Density of states near the Fermi level and work function for films with (11-20) faces

Here we collect 8 films with (11-20) faces. For each one the table gives the density of states near the Fermi level and work function, calculated with v2-sregTM using VASP. Before running these calculations, we relaxed all structures with r2SCAN.

```
crystal,crystal structure,film,DOS within 0.2 eV of the Fermi level (states/eV per atom),work function (eV)
BaRu2O6(11-20),P-31m,10.6 Å,0.51,5.0
BaAgF6(11-20),R-3m,11.3 Å,0.44,7.7
Ti3Al2Mo(11-20),P-3m1,8.9 Å,0.98,4.6
AgPtBi2(11-20),P-3m1,8.9 Å,0.48,4.3
SrZrPI(11-20),R3m,4.0 Å,1.03,2.7
ScAuSi(11-20),P-6m2,8.4 Å,0.55,4.3
TiSe(11-20),NiAs type,10.1 Å,0.77,3.9
TiV2C2(11-20),R-3m,10.3 Å,0.60,3.6
```

If you compare pairs of crystals, the one with the larger work function mostly has the lower density of states near the Fermi level. Not every pair follows this. For Ti3Al2Mo(11-20) the work function is 4.6 eV and the density of states near the Fermi level is 0.98 states/eV per atom. For TiV2C2(11-20) they are 3.6 eV and 0.60 states/eV per atom. So the larger work function here comes with the higher density of states near the Fermi level.